The table below lists the density and volume per atom of 8 crystals that contain hafnium, all calculated with PBE in VASP.

```
crystal       structure  density (g/cm³)  volume per atom (Å³)
HfSiO4            F-43m              3.2                  23.3
HfFe2       cubic Laves             11.3                  14.2
BaCaHfTiO6        F-43m              6.2                  13.4
Zr2HfTiO8           P-1              6.0                  12.4
ZrHfWN3            Imm2             12.1                  11.4
ZrHf3O8            C2/c              9.2                  11.3
Hf2TiNbN4        Pmn2_1             10.5                  11.0
HfTiSi2O8            Pm              5.8                   9.8
```

If we set the volume per atom against the density, no clear pattern emerges for these crystals. Mean atomic mass divided by volume per atom gives the density. Expressed in u and Å³, this quotient must be multiplied by 1.6605 to give g/cm³.